**Computed density of states near the Fermi level and net spin moment per atom of selected films with (110) faces**

The data set contains 8 films with (110) faces. For each, the density of states near the Fermi level and net spin moment per atom were calculated with PBE, using FLEUR. Structural relaxation was carried out separately, with PBEsol, before the properties were computed.

```
crystal         crystal structure                     film  DOS within 0.2 eV of the Fermi level (states/eV per atom)  net moment per atom (μB)
Nb2CrFe(110)               P4/mmm                    8.6 Å                                                      0.878                       0.3
AlFe(110)               CsCl type                   10.1 Å                                                      0.982                       0.6
Mn2CdSi(110)               P4/mmm                    7.7 Å                                                      0.739                       1.3
In2Fe3Rh5(110)                  –  10 Å, In at the surface                                                      0.702                       1.3
MnZn(110)               CsCl type                   12.5 Å                                                      0.739                       1.5
FePt(110)                  P4/mmm                   11.4 Å                                                      0.871                       1.6
FeCo(110)               CsCl type                    9.9 Å                                                      0.620                       2.2
Fe(110)                       bcc                   11.9 Å                                                      1.051                       2.3
```

Within the table, the density of states near the Fermi level is highest for Fe(110), at 1.051 states/eV per atom, and lowest for FeCo(110), at 0.620 states/eV per atom. The net spin moment per atom does not follow the density of states near the Fermi level in any evident way within this set. A similar density of states near the Fermi level does not imply a similar net spin moment per atom: Nb2CrFe(110) (0.878 states/eV per atom, 0.3 μB) and FePt(110) (0.871 states/eV per atom, 1.6 μB) are an example.